We calculated the transverse speed of sound and bulk modulus for 10 crystals that contain sulfur, using SevenNet-l3i5 in SevenNet, and collected the results in the table that follows.

| crystal | structure | transverse speed of sound (km/s) | bulk modulus (GPa) |
|---|---|---|---|
| Ge3SnTe2S2 | Pm | 1.34 | 21 |
| Pb3Te2S | P-3m1 | 1.64 | 41 |
| Pb5Se4S | Immm | 1.67 | 47 |
| BaS2 | C2/c | 1.82 | 27 |
| MgSnPb4S6 | P2/m | 1.98 | 55 |
| Gd2SeS | R-3m | 2.03 | 74 |
| Cd4PbS5 | C2/m | 2.07 | 66 |
| Mg3Se2S | Imm2 | 2.46 | 47 |
| BaSrTi2S6 | P4/mmm | 2.89 | 82 |
| VAlSi2S2 | P4mm | 3.15 | 89 |

There is a tendency here: where the transverse speed of sound is higher, the bulk modulus is usually higher too. Compare Mg3Se2S with Gd2SeS. The transverse speed of sound is higher for Mg3Se2S (2.46 km/s against 2.03 km/s), but the bulk modulus of Mg3Se2S is lower (47 GPa against 74 GPa). VAlSi2S2 comes out with the highest bulk modulus in the table, 89 GPa, while Ge3SnTe2S2 has the lowest, 21 GPa.